### Calculated Young's modulus, elastic constant C44 and transverse speed of sound of crystals of three elements

Listed here are 16 crystals of three elements with their Young's modulus, elastic constant C44 and transverse speed of sound, each obtained from a PW91 calculation in SIESTA 5.4.2.

```
crystal      structure  Young's modulus (GPa)  C44 (GPa)  transverse speed of sound (km/s)
KCaI3           P4/mbm                     20          7                             1.493
KAgCl2           P-3m1                     18          7                             1.391
MgCdTe2           P3m1                     31         11                             1.593
HgCdSe2           P3m1                     39         11                             1.458
ZnCd2Te3         I-4m2                     30         13                             1.430
Ca3GeAs          Pm-3m                     49         13                             2.677
Li2MgPb       P6_3/mmc                     49         14                             2.157
KBiTe2            R-3m                     38         19                             1.637
ZnCd2Se3         I-4m2                     46         23                             1.805
TlBiTe2           R-3m                     44         26                             1.509
MgSiAs2          I-42d                     73         41                             2.878
Ca3GeN           Pm-3m                     96         44                             3.586
GaBP2              R3m                    177         66                             4.514
HfNiSi    half-Heusler                    227         92                             3.147
GaAlN2            P3m1                    272         96                             4.875
Sc2InN3         I4/mmm                    303        137                             4.687
```

As a rule, a higher transverse speed of sound goes along with a higher Young's modulus in this table. The trend does not hold for MgCdTe2 and HgCdSe2. Although MgCdTe2 has the higher transverse speed of sound (1.593 km/s against 1.458 km/s), its Young's modulus is lower: 31 GPa against 39 GPa. Among these crystals, GaAlN2 has the highest transverse speed of sound (4.875 km/s) and KAgCl2 the lowest (1.391 km/s).